The table lists the minimum optical phonon frequency and refractive index of 9 crystals that contain silicon. All values were calculated with PBEsol in VASP.

| crystal | structure | min. optical phonon at Γ (cm⁻¹) | long-wavelength refractive index |
|---|---|---|---|
| Si3Ge3N8 | R-3m | 218.89 | 2.4 |
| SiO2 | C2 | 48.50 | 1.4 |
| Si3N4 | P31c | 191.20 | 2.1 |
| ZrSiO4 | R-3m | −296.48 | 2.5 |
| SiO2 | Pbcn | 344.22 | 1.9 |
| SiGe3O8 | R-3 | 177.02 | 2.3 |
| TiSi3O8 | Cmmm | 141.80 | 2.1 |
| Si2GeSnO8 | Pmmm | 111.34 | 2.0 |
| Na2SiO3 | Cmc2_1 | 135.62 | 1.6 |

In this table, refractive index and minimum optical phonon frequency show no clear relation. The table lists phonon frequencies. A negative value stands for an imaginary frequency. Such a mode shows that the structure is unstable in this form.